**Band gap, birefringence and refractive index of crystals of three elements**

Calculations with r2SCAN in the unnamed plane-wave code give the band gap, birefringence and refractive index of the 11 crystals of three elements shown in the table.

```
crystal                    band gap (eV)  birefringence, extraordinary less ordinary index  long-wavelength refractive index
BaTiO3 (cubic perovskite)            2.2                                            0.0000                             2.458
CaTiO3 (cubic perovskite)            2.3                                            0.0000                             2.362
MgTiO3 (cubic perovskite)            2.5                                            0.0000                             2.358
Zn3CdS4 (P-43m)                      2.3                                            0.0000                             2.338
ScAl2N3 (P3m1)                       3.3                                           -0.0203                             2.247
CaTiO3 (R-3)                         4.1                                           -0.2254                             2.087
AcBrO (P4/nmm)                       4.7                                           -0.0386                             2.016
LaAsO4 (I4_1/amd)                    4.9                                            0.1049                             1.837
MgCN2 (R-3m)                         4.3                                            0.5052                             1.791
Li4Br3Cl (Pm-3m)                     6.2                                            0.0000                             1.765
ThCs2F6 (P-62m)                      7.0                                            0.0238                             1.554
```

Among these crystals the refractive index is highest for BaTiO3 (2.458) and lowest for ThCs2F6 (1.554). Crystals with a higher refractive index generally have a smaller band gap. MgTiO3 departs from this: its refractive index is higher than that of Zn3CdS4 (2.358 against 2.338), yet its band gap is larger (2.5 eV against 2.3 eV). For the 4 crystals that contain titanium, the mean refractive index is 2.316, against 1.935 for the others.